Crystals of space group P-4m2 compared by mean nearest-neighbour distance, minimum direct gap and density

We calculated the mean nearest-neighbour distance, minimum direct gap and density for 9 crystals of space group P-4m2, using SCAN in VASP, and collected the results in the table that follows. Unlike the other columns, the mean atomic mass follows from the formula alone.

| crystal | mean atomic mass (u) | mean nearest-neighbour distance (Å) | minimum direct gap (eV) | density (g/cm³) |
|---|---|---|---|---|
| Be2SeS | 32.26 | 2.1495 | 3.20 | 3.4 |
| HfTiO4 | 48.39 | 1.9681 | 2.84 | 7.8 |
| GaAlAs2 | 61.64 | 2.4527 | 1.37 | 4.5 |
| Zn2TeS | 72.60 | 2.4362 | 1.35 | 5.1 |
| Al3GaSb4 | 79.71 | 2.6657 | 1.04 | 4.5 |
| ScBN2 | 20.95 | 1.7765 | 0.99 | 3.6 |
| Cd2TeS | 96.12 | 2.6375 | 0.84 | 5.4 |
| Cd2TeSe | 107.85 | 2.7121 | 0.80 | 5.7 |
| GaAlSb2 | 85.06 | 2.6597 | 0.64 | 4.9 |

Cd2TeSe comes out with the largest mean nearest-neighbour distance in the table, 2.7121 Å, while ScBN2 has the smallest, 1.7765 Å. There is a tendency here: where the mean nearest-neighbour distance is larger, the mean atomic mass is usually higher too. An exception is Al3GaSb4: its mean nearest-neighbour distance is larger than that of Cd2TeS (2.6657 Å against 2.6375 Å), yet its mean atomic mass is lower (79.71 u against 96.12 u).